The table below lists the mean nearest-neighbour distance and formation energy of 17 crystals of space group P-62m, calculated with PET-OMat-S in UPET. Mean atomic masses were taken from the formulas, not from the calculations.

| crystal | mean nearest-neighbour distance (Å) | mean atomic mass (u) | formation energy (eV/atom) |
|---|---|---|---|
| K5NaSe3 | 3.0985 | 50.60 | -0.9400 |
| LaPdSn | 2.9793 | 121.35 | -0.9432 |
| AlAg5 | 2.8715 | 94.39 | -0.0538 |
| LaAlNi | 2.7744 | 74.86 | -0.5140 |
| Li6CoSn2 | 2.7668 | 37.55 | -0.0786 |
| Hf6Ga2Fe | 2.7468 | 140.69 | -0.3426 |
| ScAgGe | 2.7267 | 75.15 | -0.5660 |
| Ti3Mo3SiGe2 | 2.5795 | 67.20 | -0.5327 |
| TiMoSi | 2.5627 | 57.30 | -0.5996 |
| NbReSi | 2.5408 | 102.40 | -0.5025 |
| Pd3Pt3Si2Ge | 2.4628 | 114.81 | -0.6218 |
| Mn3Pd3AsP2 | 2.4561 | 68.99 | -0.3358 |
| MnFeAs | 2.4276 | 61.90 | -0.1970 |
| RuMoP | 2.3479 | 76.00 | -0.4893 |
| NiPdP | 2.3360 | 65.36 | -0.4812 |
| MnNiP | 2.2621 | 48.20 | -0.5755 |
| TaNb2N3 | 2.2152 | 68.13 | -1.0875 |

There is no clear tendency between mean atomic mass and mean nearest-neighbour distance among these crystals. K5NaSe3 has the largest mean nearest-neighbour distance, 3.0985 Å, and TaNb2N3 the smallest, 2.2152 Å.